### Table of mean nearest-neighbour distance, minimum direct gap, electron affinity and ionisation energy for films with (001) faces

Listed are 7 films with (001) faces with their mean nearest-neighbour distance, minimum direct gap, electron affinity and ionisation energy, as calculated by optB88-vdW in SIESTA 5.4.2.

```
crystal	crystal structure	film	mean nearest-neighbour distance (Å)	minimum direct gap (eV)	electron affinity (eV)	ionisation energy (eV)
CsHgSe(001)	–	7 Å, Cs at the surface	2.975	1.4	1.08	2.332
RbHgSe(001)	–	7 Å, Rb at the surface	2.963	1.4	1.71	2.879
SrCaPdO3(001)	–	13 Å, Ca at the surface	2.167	0.5	3.13	3.641
TlHgSe(001)	–	7 Å, Tl at the surface	2.951	0.8	3.59	4.249
SrCa2S3(001)	–	9 Å, Ca at the surface	2.898	2.6	2.26	4.854
ZrO2(001)	I4_1/amd	10.7 Å	2.087	3.1	2.91	5.916
CaCl2(001)	Pnnm	10.3 Å	2.673	5.1	1.66	6.757
```

Of the crystals listed, CsHgSe(001) has the largest mean nearest-neighbour distance, at 2.975 Å, and ZrO2(001) the smallest, at 2.087 Å. Crystals with a higher ionisation energy tend to have a smaller mean nearest-neighbour distance, though not without exceptions. One departure from this is found for SrCa2S3(001) compared with SrCaPdO3(001). The ionisation energy is higher for SrCa2S3(001) (4.854 eV against 3.641 eV), but the mean nearest-neighbour distance is larger (2.898 Å against 2.167 Å).